The table below lists the net spin moment per atom, volume per atom and density of 7 crystals of three elements, calculated with PBEsol in GPAW 26.7.0. Unlike the other columns, the mean atomic mass is derived from the formula alone and was not calculated.

| crystal | net moment per atom (μB) | volume per atom (Å³) | density (g/cm³) | mean atomic mass (u) |
|---|---|---|---|---|
| FeSbO3 (P4mm) | 0.999 | 12.84 | 5.837 | 45.12 |
| Mn3AlN (Pm-3m) | 0.546 | 10.42 | 6.556 | 41.16 |
| KCo2Se2 (I4/mmm) | 0.360 | 18.90 | 5.535 | 62.98 |
| Ta2CrC2 (R-3m) | 0.270 | 11.61 | 12.529 | 87.58 |
| FeWSi2 (Amm2) | 0.222 | 13.01 | 9.444 | 73.96 |
| Fe2MoB4 (Immm) | 0.196 | 8.13 | 7.317 | 35.84 |
| MnGaFe2 (Heusler) | 0.000 | 11.19 | 8.766 | 59.09 |

There is a general tendency for the volume per atom to be larger in crystals with a higher mean atomic mass. One departure from the trend concerns Ta2CrC2 and KCo2Se2. With a mean atomic mass of 87.58 u, Ta2CrC2 lies above KCo2Se2 at 62.98 u, but its volume per atom, 11.61 Å³, is smaller than that of KCo2Se2, 18.90 Å³. The largest volume per atom in the table belongs to KCo2Se2 (18.90 Å³), the smallest to Fe2MoB4 (8.13 Å³).